**Computed band gap and mean nearest-neighbour distance: crystals that contain aluminium**

The table lists band gap and mean nearest-neighbour distance for 10 crystals that contain aluminium, calculated with PBE+D3(BJ) in SIESTA 5.4.2. The atomic mass column is taken from the chemical formula alone.

| crystal | mean atomic mass (u) | band gap (eV) | mean nearest-neighbour distance (Å) |
|---|---|---|---|
| Al2PN (R3m) | 24.7 | 0.0 | 2.0331 |
| AlInBi2 (F-43m) | 139.9 | 0.0 | 2.8153 |
| AlGaSbAs (P3m1) | 73.3 | 0.0 | 2.5344 |
| AlGa3In2As6 (P3m1) | 76.3 | 0.0 | 2.5055 |
| Al2In3Bi2As3 (R3m) | 104.1 | 0.0 | 2.6386 |
| AlGa3Sb4 (Amm2) | 90.4 | 0.2 | 2.6707 |
| GaAlSb2 (R3m) | 85.1 | 0.4 | 2.6687 |
| Al6SbAsP4 (Cm) | 40.2 | 1.1 | 2.3981 |
| AlAgO2 (P6_3/mmc) | 41.7 | 1.5 | 1.9777 |
| AlGaO3 (R32) | 28.9 | 3.8 | 1.9083 |

The largest mean nearest-neighbour distance belongs to AlInBi2 (2.8153 Å), the smallest to AlGaO3 (1.9083 Å). A higher mean atomic mass is mostly found in crystals whose mean nearest-neighbour distance is larger. Compare Al2PN and AlAgO2: the mean nearest-neighbour distance is larger for Al2PN (2.0331 Å, against 1.9777 Å), but the mean atomic mass is lower (24.7 u, against 41.7 u).